Calculations with PET-OMat-S in UPET 0.3.1 gave the mean nearest-neighbour distance and bulk modulus of the 14 crystals of space group Pmm2 in this table.

| crystal | mean nearest-neighbour distance (Å) | bulk modulus (GPa) |
|---|---|---|
| WMoSiC | 2.2928 | 241.62 |
| Co2NiCuPt2 | 2.5805 | 189.43 |
| Co3Ni2Cu3 | 2.4792 | 179.40 |
| CoNi2Pd | 2.5126 | 178.17 |
| Al6Co2CuPt3 | 2.5431 | 165.64 |
| Co2RhIr | 2.5613 | 160.39 |
| CuPd5Sn2 | 2.7659 | 144.32 |
| TaNb3Sb2As2 | 2.6973 | 143.22 |
| Al3Ga3As2N4 | 2.0465 | 117.85 |
| In2Cu3Ag3 | 2.7797 | 90.36 |
| Al5GaAs3P3 | 2.4172 | 72.60 |
| Ga2In2As3P | 2.5213 | 55.23 |
| GaInSbP | 2.5587 | 49.86 |
| Mg3HgSe2S2 | 2.5259 | 48.32 |

- At 241.62 GPa, the bulk modulus of WMoSiC is the highest. At 48.32 GPa, that of Mg3HgSe2S2 is the lowest.
- Here the bulk modulus does not follow the mean nearest-neighbour distance in any clear pattern.
- Compare Al6Co2CuPt3 (mean nearest-neighbour distance 2.5431 Å, bulk modulus 165.64 GPa) with Mg3HgSe2S2 (mean nearest-neighbour distance 2.5259 Å, bulk modulus 48.32 GPa): close in mean nearest-neighbour distance, clearly apart in bulk modulus.